rVV10 calculations in the unnamed plane-wave code give the band gap and elastic constant C13 shown below for 8 crystals that contain silicon.

```
crystal           band gap (eV)  C13 (GPa)
SrAlSiH (P3m1)              0.7      21.56
SiSbTe3 (R-3)               0.3      15.85
ScSiTe3 (P-31m)             0.5      12.76
SiS2 (P4_2/nmc)             1.6      12.56
ScSiSe3 (P-31m)             1.1      11.42
ScSiS3 (P-31m)              1.1       9.82
SiS2 (CdI2 type)            1.3       9.79
SiO2 (CdI2 type)            5.6       8.95
```

Where the elastic constant C13 is higher, the band gap is usually smaller. An exception: SiS2 (P4_2/nmc) has the higher elastic constant C13 (12.56 GPa against 9.82 GPa for ScSiS3) but a larger band gap (1.6 eV against 1.1 eV). The band gap spans from 0.3 eV for SiSbTe3 to 5.6 eV for SiO2.